Using VASP 6.6.1 with PBEsol, the change in volume per atom, density of states near the Fermi level, substitution energy and distance to the site's neighbours were calculated for each of 8 point defects in crystals that contain titanium, and the table records the results.

```
crystal	crystal structure	defect	change in volume (%)	DOS within 0.4 eV of the Fermi level (states/eV per atom)	substitution energy (eV)	mean distance to neighbours (Å)
TiNbO4	Pmma	Ru-doped, cell of 24 atoms	-3.198	0.3	5.425	2.03
LiTiO2	R-3m	Al-doped, cell of 28 atoms	-1.404	0.3	0.663	1.93
HfTiN2	P4/mmm	Mo-doped, cell of 32 atoms	-0.993	0.4	2.930	2.19
TiN	I4/mmm	C-doped, −0.75% biaxial strain in the (001) plane, cell of 32 atoms	0.215	0.4	1.925	2.08
TiFe	CsCl type	Ag-doped, cell of 32 atoms	2.196	0.5	2.278	2.62
Ti3Al8Mo	Imm2	Hg-doped, cell of 24 atoms	1.346	0.6	0.594	2.83
TiCo3	Cu3Au type	Mo-doped, cell of 32 atoms	-1.633	1.3	0.389	2.48
TiAlCo4	F-43m	Pb-doped, cell of 24 atoms	2.962	1.3	2.090	2.82
```

On the whole, the distance to the site's neighbours was larger where the density of states near the Fermi level was higher. One exception was Mo-doped TiCo3. Its density of states near the Fermi level of 1.3 states/eV per atom was higher than the 0.6 states/eV per atom of Hg-doped Ti3Al8Mo, but its distance to the site's neighbours of 2.48 Å was smaller than the 2.83 Å of Hg-doped Ti3Al8Mo. All defects were taken as neutral. Their energies referred to atoms exchanged with the pure elements.